### Computed linear thermal expansion coefficient at 300 K, elastic constant C12 and minimum optical phonon frequency of crystals of three elements

For 13 crystals of three elements, the linear thermal expansion coefficient at 300 K, elastic constant C12 and minimum optical phonon frequency were calculated with PET-OMAD-S, using UPET, and are given in the following table.

| crystal | structure | linear thermal expansion at 300 K (×10⁻⁶/K) | C12 (GPa) | min. optical phonon at Γ (cm⁻¹) |
|---|---|---|---|---|
| LiZnN | half-Heusler | 14 | 41.99 | 342.25 |
| MgCuSn | half-Heusler | 17 | 44.28 | 160.79 |
| WMoSi4 | P4/mmm | 7 | 115.14 | 150.20 |
| ZrHfN2 | R-3m | 6 | 138.77 | 146.05 |
| SrCuO2 | P4/mmm | 12 | 125.82 | 142.26 |
| InAlN2 | P3m1 | 3 | 115.10 | 136.68 |
| SrZn2N2 | P-3m1 | 10 | 56.76 | 130.94 |
| Li2InAu | F-43m | 21 | 56.46 | 118.31 |
| ZrInNi2 | Heusler | 14 | 120.22 | 109.37 |
| AlInO3 | P6_3/mmc | 5 | 151.71 | 91.74 |
| AlPt5P | P4/mmm | 10 | 202.71 | 66.66 |
| Al2BSb3 | P3m1 | 4 | 34.92 | 43.85 |
| PbSnS2 | R-3m | 29 | 28.31 | 42.53 |

The minimum optical phonon frequency gives no reliable indication of the linear thermal expansion coefficient at 300 K in this set. With respect to the minimum optical phonon frequency, the extremes are LiZnN at 342.25 cm⁻¹ and PbSnS2 at 42.53 cm⁻¹.